We calculated the volume per atom, minimum optical phonon frequency and maximum zone-centre phonon frequency without LO shift of 17 crystals of space group P-3m1. The method was rVV10. The program was the unnamed code. The results are collected in the table below. The average atomic mass is given for reference. It follows from the formula of each crystal.

| crystal | volume per atom (Å³) | min. optical phonon at Γ (cm⁻¹) | max. phonon at Γ, no LO shift (cm⁻¹) | mean atomic mass (u) |
|---|---|---|---|---|
| ScBN2 | 10.2 | −88 | 887 | 21 |
| NaHgB2C2 | 11.8 | −33 | 776 | 45 |
| Sc2Ge2O5 | 13.3 | −150 | 517 | 35 |
| Ti2CCl2 | 15.8 | 139 | 583 | 36 |
| ZrNb3S8 | 20.6 | 94 | 362 | 52 |
| Hf3TiS8 | 22.0 | −52 | 328 | 70 |
| NbSnSe2S2 | 23.1 | 30 | 336 | 72 |
| Mg2Al2Se5 | 24.0 | 36 | 448 | 55 |
| Zr3Se2S4 | 24.0 | 24 | 321 | 62 |
| ReTeSe | 24.2 | 21 | 232 | 131 |
| Al2Cd2Se5 | 25.5 | 33 | 434 | 75 |
| ZrSnSe4 | 26.6 | 22 | 240 | 88 |
| Ga4GeTe7 | 28.3 | −56 | 162 | 104 |
| In2GeBi2Te7 | 33.4 | −64 | 141 | 134 |
| GeBi2Sb2Te7 | 34.0 | −26 | 154 | 136 |
| Ba2Bi2Te5 | 40.2 | −42 | 103 | 148 |
| SnPb2I6 | 42.2 | 16 | 137 | 144 |

Let us start with the volume per atom. SnPb2I6 has the largest volume per atom in the table, at 42.2 Å³. ScBN2 has the smallest, at 10.2 Å³. A pattern appears when we sort by mean atomic mass. As the mean atomic mass becomes higher, the volume per atom mostly becomes larger. Some crystals may break the pattern.

Take Hf3TiS8 and Mg2Al2Se5 as a counterexample. Their mean atomic mass values are 70 u and 55 u. Their volume per atom values are 22.0 Å³ and 24.0 Å³. So Hf3TiS8 has the higher mean atomic mass, but its volume per atom is smaller. Some crystals contain bismuth. There are 3 of them. On average, their volume per atom is 35.9 Å³. For the others, the average is 22.3 Å³.

Check the table for negative phonon frequencies first. A negative number marks an imaginary frequency. If the table has one, the structure is not stable as it stands. Keep one limit in mind. These calculations do not show whether all of these crystals can be made. Some are known only on paper.